With LDA in GPAW 26.7.0, the Poisson's ratio, Debye temperature and formation energy were calculated for 12 crystals that contain cobalt. The table collects the results.

```
crystal	Poisson's ratio	elastic Debye temperature (K)	formation energy (eV/atom)
CoBi (NiAs type)	0.2899	293	0.1005
TiCoBi (half-Heusler)	0.3130	324	-0.4357
Al4CoOs3 (Im-3m)	0.2889	452	-0.4045
Fe2CoGe (F-43m)	0.3479	455	-0.2012
Al2Co (antifluorite)	0.3172	489	-0.3398
Al2CoIr (P4/mmm)	0.2689	503	-0.7963
NbCo2Rh (P4/mmm)	0.2691	550	-0.3473
Al2CoRu (P4/mmm)	0.2650	584	-0.6349
Al4Co3Os (Im-3m)	0.2424	587	-0.5876
ScZrCo4Si4 (Cmmm)	0.2677	588	-0.9071
Co2P (antifluorite)	0.2981	606	-0.7117
TiCoP (half-Heusler)	0.2702	626	-1.1679
```

Across the table, a lower formation energy is mostly found in crystals whose Debye temperature is higher. One exception is Al2Co: its Debye temperature is higher than that of TiCoBi (489 K against 324 K), yet its formation energy is higher, at -0.3398 eV/atom against -0.4357 eV/atom. Likewise, Al4Co3Os has a higher Debye temperature than Al2CoIr (587 K and 503 K, respectively), while its formation energy is higher than that of Al2CoIr (-0.5876 eV/atom against -0.7963 eV/atom). Of all entries, TiCoP has the highest Debye temperature (626 K) and CoBi the lowest (293 K).